Table of Young's modulus and longitudinal speed of sound for elemental crystals

The table lists the Young's modulus and longitudinal speed of sound of 10 elemental crystals, calculated with SevenNet-0 in SevenNet.

| crystal | Young's modulus (GPa) | longitudinal speed of sound (km/s) |
|---|---|---|
| C (diamond) | 667.3 | 14.706 |
| Sb (Pm-3m) | 61.0 | 3.387 |
| Ge (diamond) | 31.8 | 3.395 |
| Mo (bcc) | 46.9 | 5.219 |
| Sb (bcc) | 21.3 | 2.828 |
| Fe (hcp) | 183.9 | 5.410 |
| Ni (hcp) | 226.6 | 6.044 |
| Te (Pm-3m) | 18.4 | 2.983 |
| Co (hcp) | 152.8 | 4.252 |
| K (bcc) | 5.4 | 2.515 |

The highest Young's modulus belongs to C, at 667.3 GPa. The lowest Young's modulus belongs to K, at 5.4 GPa. As a tendency, a higher longitudinal speed of sound goes with a higher Young's modulus. A few crystals may depart from it. Not every pair follows the tendency. Ge has the higher longitudinal speed of sound (3.395 km/s, compared with 3.387 km/s for Sb (Pm-3m)), yet its Young's modulus is lower (31.8 GPa, compared with 61.0 GPa).